Crystals that contain oxygen: minimum direct gaps

We calculated the minimum direct gaps of 8 crystals that contain oxygen with SG4 in VASP, and the results are listed below. All calculations start from crystal structures relaxed with HSE06. The mean atomic mass is included for reference and follows from the formula alone.

\begin{tabular}{lrrr}
\hline
crystal & structure & mean atomic mass (u) & minimum direct gap (eV) \\
\hline
Sr2HfTiO6 & I4/m & 49.8 & 2.699 \\
Ca8Bi3AsO2 & Amm2 & 75.3 & 1.142 \\
AlAgO2 & P6\_3/mmc & 41.7 & 2.546 \\
Ca2SnO4 & Pbam & 37.6 & 2.947 \\
Ca8Bi3SbO2 & Amm2 & 78.7 & 1.056 \\
BiVO4 & I4\_1/amd & 54.0 & 2.680 \\
TeO2 & P2\_12\_12\_1 & 53.2 & 3.314 \\
Ca8Bi3PO2 & Amm2 & 72.2 & 1.147 \\
\hline
\end{tabular}

No crystal here goes above the minimum direct gap of TeO2, which is 3.314 eV, or below that of Ca8Bi3SbO2, which is 1.056 eV. If you sort the crystals by minimum direct gap, the mean atomic mass generally falls as you go, if not at every single step. Not all crystals follow this pattern. The minimum direct gap is larger for TeO2 (3.314 eV) than for AlAgO2 (2.546 eV), whereas the mean atomic mass of TeO2 (53.2 u) is higher than that of AlAgO2 (41.7 u). If we split the table, the 4 crystals that contain bismuth come to a mean minimum direct gap of 1.506 eV, against 2.877 eV for all others.